I calculated the density, lattice parameter c and elastic constant C33 of 7 crystals of space group P4/mmm that contain selenium with rev-vdW-DF2, using CP2K, and collect the results in the table below.

| crystal | density (g/cm³) | c (Å) | C33 (GPa) |
|---|---|---|---|
| K3BaSe2Cl | 2.683 | 6.42 | 56 |
| K3BaSe2Br | 2.849 | 6.55 | 54 |
| K3BaSe2I | 2.938 | 6.77 | 51 |
| Ge2TeSe | 5.747 | 5.88 | 152 |
| Sn2TeSe | 5.922 | 6.29 | 116 |
| Cd2TeSe | 6.853 | 5.95 | 101 |
| Pb2TeSe | 7.734 | 6.44 | 112 |

The calculated elastic constant C33 is lowest for K3BaSe2I, with 51 GPa, and highest for Ge2TeSe, with 152 GPa. I observe a general tendency for the lattice parameter c to be smaller in crystals whose elastic constant C33 is higher, with some exceptions. An exception is Sn2TeSe: its elastic constant C33 of 116 GPa is higher than that of Cd2TeSe (101 GPa), but its lattice parameter c is larger, 6.29 Å compared with 5.95 Å. The series K3BaSe2Cl 56 GPa, K3BaSe2Br 54 GPa, K3BaSe2I 51 GPa differs only in one element, taken down a group, and the elastic constant C33 falls monotonically along it. The 3 crystals that contain potassium have a mean elastic constant C33 of 54 GPa, compared with 120 GPa for the remaining ones.